### Computed defect formation energy and maximum shift of a host atom for point defects in crystals that contain lanthanum

The following table contains the defect formation energy and maximum shift of a host atom of 14 point defects in crystals that contain lanthanum. These values were obtained by calculation with PET-OMat-S, run in UPET.

| crystal | crystal structure | defect | defect formation energy (eV) | max. shift of a host atom (Å) |
|---|---|---|---|---|
| LaYCuO4 | I4mm | Y interstitial, cell of 36 atoms | -1.6 | 1.737 |
| LaMg2 | cubic Laves | Mg interstitial, cell of 25 atoms | 1.6 | 1.281 |
| LaMo6S8 | R-3 | S interstitial, cell of 31 atoms | 1.9 | 0.646 |
| La2Ir2I | P6_3/mmc | Ir-on-I antisite, cell of 30 atoms | 3.3 | 0.418 |
| LaRu2As2 | I4/mmm | Ru interstitial, cell of 26 atoms | 2.0 | 0.417 |
| LaIn2N3 | P-3m1 | N interstitial, cell of 25 atoms | 2.2 | 0.385 |
| LaAu2 | Imma | Au vacancy, cell of 23 atoms | 0.0 | 0.232 |
| LaCuSO | P4/nmm | La vacancy, +1% biaxial strain in the (001) plane, cell of 31 atoms | 8.9 | 0.216 |
| LaMgGa | P-62m | Mg-on-La antisite, cell of 27 atoms | 1.1 | 0.100 |
| La4BiSb | I4mm | Sb vacancy, cell of 29 atoms | 4.1 | 0.092 |
| LaGdH6 | R-3m | La-on-Gd antisite, cell of 32 atoms | -0.1 | 0.087 |
| LaMnSi2 | Cmcm | Si vacancy (3-fold site), cell of 31 atoms | 0.9 | 0.080 |
| La3Mg3Ga2Tl | P3 | Ga-on-Mg antisite, cell of 27 atoms | -0.2 | 0.060 |
| LaH2 | fluorite | H interstitial, cell of 49 atoms | -0.5 | 0.051 |

The maximum shift of a host atom ranged from 0.051 Å for the H interstitial in LaH2 to 1.737 Å for the Y interstitial in LaYCuO4. Within this table, the maximum shift of a host atom showed no consistent dependence on the defect formation energy.